### Worked example: minimum direct gap, electron affinity and ionisation energy of films that contain sulfur

In this exercise we work with 12 films that contain sulfur, whose minimum direct gap, electron affinity and ionisation energy were computed at the PBE+D3(BJ) level in CP2K 2026.2. Before these calculations, all structures were relaxed with a different method, PBEsol.

```
crystal	crystal structure	film	minimum direct gap (eV)	electron affinity (eV)	ionisation energy (eV)
Zn2SeS(010)	Pmc2_1	13.4 Å	1.767	3.9	5.6
CuSbS2(100)	Pnma	9.0 Å	0.674	4.7	5.1
GaCu2BS4(100)	I-4	10.2 Å	1.170	4.5	5.4
MgS(110)	rock salt	7.3 Å	1.660	3.8	5.4
LiGaS2(100)	Pna2_1	16.4 Å	2.434	3.7	6.1
CdPbS2(10-10)	R-3m	5.8 Å	1.168	3.9	5.0
In2S3(0001)	R-3c	11.7 Å	0.953	6.0	6.9
ZnSiCS(11-20)	R3m	6.6 Å	1.366	3.8	4.9
ZnS(11-20)	wurtzite	11.3 Å	2.625	3.5	6.1
Zn3HgS4(11-20)	P3m1	9.6 Å	1.721	4.1	5.8
Mg3Se2S(100)	I-4m2	8.3 Å	2.890	3.4	6.3
Hg2SeS(11-20)	P3m1	4.3 Å	1.517	3.9	5.5
```

At the top of the range stands Mg3Se2S(100), with a minimum direct gap of 2.890 eV. At the bottom stands CuSbS2(100), with 0.674 eV. Next, set electron affinity against minimum direct gap. On the whole, the crystals with a larger electron affinity are those with a smaller minimum direct gap. Zn3HgS4(11-20) runs against this trend. Its electron affinity is larger than that of ZnSiCS(11-20) (4.1 eV against 3.8 eV), yet its minimum direct gap is larger (1.721 eV against 1.366 eV).